## Transverse speed of sound and Young's modulus of crystals of space group C2/m

The table lists transverse speed of sound and Young's modulus for 8 crystals of space group C2/m, calculated with SevenNet-l3i5 in SevenNet.

\begin{tabular}{lrr}
\hline
crystal & transverse speed of sound (km/s) & Young's modulus (GPa) \\
\hline
LiAu7O4 & 0.74 & 19 \\
Ag3Au5Sn8 & 1.20 & 39 \\
NiCuAg2Sn4 & 1.43 & 45 \\
Cd5SeS4 & 2.18 & 75 \\
AlIn6N7 & 3.00 & 180 \\
SiGePb2O8 & 3.16 & 195 \\
YSc4AlN6 & 5.13 & 295 \\
Ti7NbN8 & 4.83 & 349 \\
\hline
\end{tabular}

At the top of the Young's modulus range is Ti7NbN8 with 349 GPa. At the bottom is LiAu7O4 with 19 GPa. In most pairs of crystals, the one with the higher transverse speed of sound also has the higher Young's modulus. Compare YSc4AlN6 and Ti7NbN8: transverse speed of sound is 5.13 km/s and 4.83 km/s, Young's modulus is 295 GPa and 349 GPa. So YSc4AlN6 has the higher transverse speed of sound but the lower Young's modulus. For the 3 crystals that contain nitrogen, the mean Young's modulus comes to 275 GPa. The other crystals give 75 GPa.